Band gaps for a set of crystals of space group C2/m that contain tin

VASP 6.6.1 calculations at the SCAN level gave the band gaps of 7 crystals of space group C2/m that contain tin shown in the table. All structures used here had previously been relaxed with PBEsol. The mean atomic mass depends only on the formula and is therefore not a calculated result.

| crystal | mean atomic mass (u) | band gap (eV) |
|---|---|---|
| Si3SnO8 | 27.58 | 4.09 |
| Zn2GeSnO6 | 41.81 | 1.97 |
| LaTaSn2O6 | 65.33 | 1.78 |
| CdSnO3 | 55.82 | 0.89 |
| CdCu2SnO4 | 52.78 | 0.40 |
| In6Sn | 115.38 | 0.00 |
| GeSn2C3 | 57.68 | 0.00 |

There is a tendency for the mean atomic mass to be lower in crystals whose band gap is larger. One exception is LaTaSn2O6. Its band gap is larger than that of CdCu2SnO4 (1.78 eV against 0.40 eV), but its mean atomic mass, 65.33 u, is higher than that of CdCu2SnO4, 52.78 u.